A table of crystals that contain antimony with band gap and effective electron mass

Here are 9 crystals that contain antimony. We calculated their band gap and effective electron mass with LDA, using VASP. Before these runs, the structures had already been relaxed, using PBE+D3(BJ).

| crystal | structure | band gap (eV) | electron mass (mₑ) |
|---|---|---|---|
| Sb2Te3 | Pnma | 0.296 | 0.1 |
| BiSb3Te3S3 | Cm | 0.345 | 0.2 |
| ScSb3Te4Se2 | Pm | 0.404 | 0.3 |
| Sb4Se3SI4 | Pm | 1.190 | 0.3 |
| BiSbS2I2 | Pmc2_1 | 1.462 | 0.3 |
| SnSb2O6 | R3 | 1.255 | 1.3 |
| SbI3Cl7F | P1 | 1.061 | 1.8 |
| SbI3F8 | P-1 | 1.356 | 1.9 |
| SbI3Cl3F5 | P1 | 1.279 | 2.0 |

The band gap runs from 0.296 eV for Sb2Te3 up to 1.462 eV for BiSbS2I2. Put the effective electron mass next to the band gap. Mostly, when one goes up, so does the other. The trend isn't perfect. Compare SbI3Cl7F with BiSbS2I2. Effective electron mass: 1.8 mₑ and 0.3 mₑ. Band gap: 1.061 eV and 1.462 eV. So SbI3Cl7F has the larger effective electron mass, but its band gap is smaller. Average the band gap over the 3 crystals that contain tellurium. You get 0.348 eV. Over the rest, 1.267 eV.